## Maximum zone-centre phonon frequency without LO shift, density, minimum optical phonon frequency and volume per atom for crystals of space group R3m: calculated values

For 7 crystals of space group R3m, we calculated maximum zone-centre phonon frequency without LO shift, density, minimum optical phonon frequency and volume per atom with PBEsol as implemented in VASP 6.6.1, and the results are collected below.

| crystal | max. phonon at Γ, no LO shift (cm⁻¹) | density (g/cm³) | min. optical phonon at Γ (cm⁻¹) | volume per atom (Å³) |
|---|---|---|---|---|
| K3Li3AsP | 538.66 | 1.89 | 62.3 | 26.840 |
| Al2Ga2InSb5 | 318.77 | 5.06 | 28.8 | 30.070 |
| In5SbAsP3 | 312.28 | 5.18 | 27.8 | 27.699 |
| AlGa3Sb4 | 320.63 | 5.22 | 38.2 | 28.781 |
| Ge2TeS | 207.81 | 5.61 | 46.7 | 22.568 |
| Cu2IBr | 169.15 | 5.75 | 32.6 | 24.098 |
| ZrHfPb2O6 | 805.01 | 9.05 | −83.1 | 14.312 |

There is a clear tendency in the table for a higher density to come with a smaller volume per atom. The tendency does not hold for AlGa3Sb4 compared with K3Li3AsP. Although the density of AlGa3Sb4 is higher, at 5.22 g/cm³ against 1.89 g/cm³, its volume per atom of 28.781 Å³ is larger than the 26.840 Å³ of K3Li3AsP. AlGa3Sb4 is denser than K3Li3AsP even though it has the larger volume per atom. The reason is that its atoms are heavier on average, 90.40 u against 30.50 u. At one end of the volume per atom range we find Al2Ga2InSb5 with 30.070 Å³, and at the other end ZrHfPb2O6 with 14.312 Å³.

The phonon table uses a common convention, where imaginary frequencies are written with a minus sign. Such a frequency means the structure cannot stay stable in this form. Keep in mind that some of these crystals exist only on paper, and calculations like these cannot show whether all of them can be made.